The maximum atomic spin moment and gap between filled and empty levels shown below were computed for 10 point defects in crystals that contain oxygen using LDA in VASP. The geometries were taken from an earlier relaxation with HSE06.

```
crystal    crystal structure                      defect  max. spin moment of an atom (μB)  gap between filled and empty levels (eV)
Bi2SiO5               Cmc2_1  Sb-doped, cell of 32 atoms                               0.2                                      0.00
BaTiO3                  Amm2  As-doped, cell of 40 atoms                               0.3                                      0.00
LuVO4               I4_1/amd                     12.5% P                               0.3                                      0.08
Sr2SnO4                 Cmce   P-doped, cell of 28 atoms                               0.2                                      0.12
BeO                 P4_2/mnm  Au-doped, cell of 64 atoms                               0.5                                      0.12
Al2O3                   Pbcn  Hg-doped, cell of 40 atoms                               0.2                                      0.22
HfO2                  P2_1/c  As-doped, cell of 24 atoms                               0.3                                      0.27
Ca2Ga2O5                Ima2   P-doped, cell of 36 atoms                               0.3                                      0.27
Na3InP2O8               C2/m  Sn-doped, cell of 56 atoms                               0.5                                      0.28
LiC2O2                  C2/m   P-doped, cell of 50 atoms                               0.2                                      0.46
```

For these crystals, the maximum atomic spin moment and the gap between filled and empty levels appear to vary independently of one another.